Crystals with the fcc structure: lattice parameter a and density

This entry recorded the lattice parameter a and density of 9 crystals with the fcc structure. All values were calculated at the WC level with SIESTA.

```
crystal	a (Å)	density (g/cm³)
Y	4.97	4.815
Nb	4.18	8.442
Ru	3.78	12.406
Ta	4.18	16.428
Au	4.11	18.790
In	4.70	7.327
Rh	3.79	12.519
La	5.16	6.722
Pt	3.93	21.418
```

The table showed a tendency for crystals of higher density to have a smaller lattice parameter a. The tendency did not hold for Au and Ru. With a higher density (18.790 g/cm³ against 12.406 g/cm³), Au nevertheless had the larger lattice parameter a of the two (4.11 Å against 3.78 Å). Of the crystals listed, La had the largest lattice parameter a, 5.16 Å, and Ru had the smallest lattice parameter a, 3.78 Å.